Listed below are 15 crystals that contain mercury together with their formation energy and volume per atom, as calculated in SIESTA 5.4.2 at the PBEsol+D3(BJ) level. Bear in mind that the mean atomic mass is a property of the formula alone and not an output of the calculations.

| crystal | formation energy (eV/atom) | volume per atom (Å³) | mean atomic mass (u) |
|---|---|---|---|
| MgHgS2 (I-42d) | -0.933 | 23.50 | 72.3 |
| Mg3BeHg3S7 (R3m) | -0.884 | 22.16 | 64.9 |
| Mg2HgTe2Se (I-4m2) | -0.633 | 30.80 | 97.2 |
| Cd2HgS3 (P3m1) | -0.570 | 24.49 | 86.9 |
| MgHg3Se2S2 (R3m) | -0.523 | 25.97 | 106.0 |
| CdHg3S4 (R3m) | -0.422 | 24.79 | 105.3 |
| MgHgTe2 (I-42d) | -0.384 | 33.15 | 120.0 |
| Mg3BeHg3Te7 (R3m) | -0.309 | 31.58 | 112.6 |
| Hg5SeS4 (I-4m2) | -0.281 | 25.53 | 121.0 |
| HgCdSe2 (P-4m2) | -0.281 | 27.39 | 117.7 |
| Zn3HgTe2Se2 (P3m1) | -0.206 | 26.65 | 101.2 |
| GaHgSbSe (R3m) | -0.202 | 27.65 | 117.8 |
| Hg3TeS2 (P3m1) | -0.186 | 27.55 | 132.2 |
| Cu2HgSnSe4 (I-4) | -0.137 | 24.23 | 95.3 |
| Zn3Hg3Te5S (P3m1) | -0.126 | 29.26 | 122.3 |

The volume per atom ranges from 22.16 Å³ for Mg3BeHg3S7 up to 33.15 Å³ for MgHgTe2. The mean atomic mass and the volume per atom tend to rise together: a higher mean atomic mass mostly goes with a larger volume per atom. One case running against this is Hg5SeS4, whose mean atomic mass (121.0 u) exceeds that of Mg2HgTe2Se (97.2 u) while its volume per atom (25.53 Å³) is smaller than that of Mg2HgTe2Se (30.80 Å³). Although Mg2HgTe2Se and Cu2HgSnSe4 are almost matched in mean atomic mass (97.2 u versus 95.3 u), they are well apart in volume per atom (30.80 Å³ versus 24.23 Å³). Of the crystals in the table, 6 contain tellurium. Their volume per atom averages 29.83 Å³, against 25.08 Å³ for the others.